Here we look at 17 point defects in crystals that contain sulfur. Their distance to the site's neighbours and maximum gap near the Fermi level, given in the table, come from calculations with PBE carried out in VASP 6.6.1.

| crystal | crystal structure | defect | mean distance to neighbours (Å) | max. gap near the Fermi level (eV) |
|---|---|---|---|---|
| KNbSO2 | P4mm | Cs-doped, cell of 30 atoms | 3.156 | 1.652 |
| Hf2SnSe3S3 | – | Te-doped, sheet, cell of 27 atoms | 2.921 | 0.274 |
| In2S3 | R-3c | Pb-doped, cell of 30 atoms | 2.827 | 0.216 |
| GaInSeS | – | Te-doped, sheet, cell of 36 atoms | 2.806 | 1.103 |
| AlGaCdS4 | P2 | Bi-doped, cell of 28 atoms | 2.760 | 1.277 |
| NaNbS2 | P6_3/mmc | Li-doped, cell of 32 atoms | 2.746 | 0.626 |
| Sn4SeS7 | R3m | 14.3% As | 2.744 | 0.316 |
| Zn3SeS2 | Cm | Cl-doped, cell of 36 atoms | 2.603 | 1.629 |
| Zn4SeS3 | Pm | 6.25% Ga | 2.521 | 1.312 |
| Sc2Ge2S5 | – | 20% N, sheet | 2.479 | 0.693 |
| Zn2SeS | P3m1 | 5.56% Li | 2.454 | 1.592 |
| Cd5Se4S | R3m | 6.67% Al | 2.424 | 0.368 |
| Zn5HgSe3S3 | P3m1 | P-doped, cell of 36 atoms | 2.421 | 0.645 |
| ZnS | P6_3mc | 6.25% Al | 2.315 | 1.945 |
| VCu3S4 | P-43m | Ti-doped, cell of 32 atoms | 2.282 | 1.024 |
| Zn4Te2SeS | P3m1 | B-doped, cell of 32 atoms | 2.265 | 0.497 |
| HgSO4 | – | Ga-doped, sheet, cell of 24 atoms | 1.869 | 1.402 |

Of all the crystals in the table, Cs-doped KNbSO2 has the largest distance to the site's neighbours, 3.156 Å, and Ga-doped HgSO4 the smallest, 1.869 Å. In this set of crystals, knowing the distance to the site's neighbours tells us little about the maximum gap near the Fermi level. Although the distance to the site's neighbours of Bi-doped AlGaCdS4 (2.760 Å) is close to that of Sn4SeS7 with 14.3% As (2.744 Å), the two crystals differ clearly in maximum gap near the Fermi level, with 1.277 eV and 0.316 eV.